Table of transverse speed of sound, mean nearest-neighbour distance and formation energy for crystals that contain nickel

I ran PET-OMat-S calculations in UPET 0.3.1 for 14 crystals that contain nickel. The table gives their transverse speed of sound, mean nearest-neighbour distance and formation energy. The mean atomic mass is simply taken from the composition. Keep in mind that these calculations say nothing about whether each crystal can actually be made. A few are known only on paper.

| crystal | structure | transverse speed of sound (km/s) | mean atomic mass (u) | mean nearest-neighbour distance (Å) | formation energy (eV/atom) |
|---|---|---|---|---|---|
| Fe2Co4Ni | C2/m | 2.6 | 58.0 | 2.4650 | 0.02 |
| NiCu2Ag2PdSn2 | Pm | 1.6 | 93.2 | 2.7047 | -0.06 |
| Co2Ni4P3 | Amm2 | 2.9 | 49.5 | 2.2212 | -0.51 |
| Ni2PdPt2 | Cm | 2.1 | 122.8 | 2.6351 | -0.04 |
| Al3NiCu | P3m1 | 4.1 | 40.6 | 2.4385 | -0.43 |
| Al3Ni2Cu3 | C2/m | 2.8 | 48.6 | 2.4153 | -0.29 |
| Co2NiRh | P4/mmm | 3.2 | 69.9 | 2.5082 | 0.06 |
| NiPtRu2 | Cmmm | 3.0 | 114.0 | 2.6427 | 0.15 |
| Al3CoNi | R3m | 3.3 | 39.7 | 2.5146 | -0.07 |
| Mn3NiPdPt | Pmm2 | 2.0 | 87.5 | 2.6346 | -0.20 |
| NiPdGe | P3m1 | 1.4 | 79.2 | 2.4477 | -0.30 |
| NaSmNi4Si2 | P-6m2 | 2.4 | 58.0 | 2.4670 | -0.43 |
| NiCuAuPt | Pmm2 | 1.9 | 128.6 | 2.6462 | -0.05 |
| CoNi4Si10 | C2/m | 3.1 | 38.3 | 2.3273 | -0.39 |

Al3NiCu has the highest transverse speed of sound in the table, at 4.1 km/s. NiPdGe has the lowest, at 1.4 km/s. Transverse speed of sound and mean atomic mass mostly move in opposite directions. Where the transverse speed of sound is higher, the mean atomic mass is usually lower.

Compare Ni2PdPt2 with NiPdGe. Ni2PdPt2 has the higher transverse speed of sound of the two, 2.1 km/s against 1.4 km/s. Its mean atomic mass is still higher, 122.8 u against 79.2 u. Co2NiRh and Al3Ni2Cu3 form a further exception. Co2NiRh has 3.2 km/s for its transverse speed of sound and Al3Ni2Cu3 has 2.8 km/s, so the transverse speed of sound of Co2NiRh is higher. Even so, Co2NiRh has a mean atomic mass of 69.9 u, which is higher than the 48.6 u of Al3Ni2Cu3. The 4 crystals that contain palladium have a mean transverse speed of sound of 1.8 km/s. The others average 2.9 km/s.